# Exercise: change in volume per atom, maximum gap near the Fermi level and distance to the site's neighbours of point defects in crystals that contain oxygen

The table lists 14 point defects in crystals that contain oxygen together with their change in volume per atom, maximum gap near the Fermi level and distance to the site's neighbours. All values were calculated with PBEsol in VASP 6.6.1.

| crystal | crystal structure | defect | change in volume (%) | max. gap near the Fermi level (eV) | mean distance to neighbours (Å) |
|---|---|---|---|---|---|
| Cs2PbO3 | Cmcm | 5.56% N | 0.5 | 0.40 | 2.130 |
| Ta3SbO10 | Pm | W-doped, cell of 28 atoms | 1.7 | 0.99 | 1.860 |
| LaScTa2O8 | Cm | P-doped, cell of 24 atoms | -0.3 | 1.42 | 2.530 |
| CdSi2SnO7 | C2 | Bi-doped, cell of 33 atoms | 4.7 | 1.42 | 2.105 |
| SrCu2O2 | I4_1/amd | 12.5% N | 0.5 | 1.59 | 1.794 |
| YBi2ClO4 | P4/mmm | 12.5% Cd | -0.4 | 1.63 | 2.254 |
| Li2H2SeO5 | P2_1 | 12.5% Hg | 2.3 | 1.91 | 2.581 |
| BaTiO3 | Amm2 | 8.33% H | -1.0 | 1.98 | 2.119 |
| Ga2O3 | C2/m | Si-doped, cell of 30 atoms | 0.8 | 2.13 | 1.666 |
| Al4SnO8 | C2/m | 25% Pb | 13.6 | 2.16 | 2.354 |
| ZrHf3O8 | P-4m2 | 16.7% Bi | 3.0 | 2.27 | 2.214 |
| ScAl2InO6 | P-3m1 | Ge-doped, cell of 30 atoms | 2.1 | 2.28 | 1.944 |
| LiTaO3 | R3c | Al-doped, cell of 40 atoms | -1.1 | 3.18 | 1.909 |
| SrO | rock salt | K-doped, cell of 32 atoms | 0.6 | 3.29 | 2.692 |

For Al4SnO8 with 25% Pb the change in volume per atom is 13.6 %, the largest value in the table. For Al-doped LiTaO3 it is -1.1 %, the smallest value. We look for a trend between the distance to the site's neighbours and the change in volume per atom. This table shows none.